Using SCAN in VASP 6.6.1, we computed the band gaps of 8 crystals that contain nitrogen. The table summarizes what came out. Structural relaxation was done separately, with LDA, ahead of the calculations reported here. The mean atomic mass in the table is not a calculated result. It follows directly from the formula.

```
crystal     structure  band gap (eV)  mean atomic mass (u)
Nb4CN3           Cmm2          0.000                    53
TaNb2CN2           C2          0.000                    68
TaNbN2          P-6m2          0.000                    75
Mo2N         I4_1/amd          0.000                    69
ScAlN2          P-6m2          2.182                    25
Al3InN4         Pm-3m          2.734                    31
Si2Ge3SnN8         Pm          2.865                    36
Si5GeN8            Pm          4.790                    23
```

Sorting by mean atomic mass and by band gap gives broadly opposite orders, since crystals with a higher mean atomic mass tend to have a smaller band gap. A counterexample: Si2Ge3SnN8 (mean atomic mass 36 u, band gap 2.865 eV) and ScAlN2 (mean atomic mass 25 u, band gap 2.182 eV). The mean atomic mass of Si2Ge3SnN8 is higher, yet its band gap is larger. Splitting the table by whether the crystals contain niobium gives a mean band gap of 0.000 eV for those 3 crystals and 2.514 eV for the rest.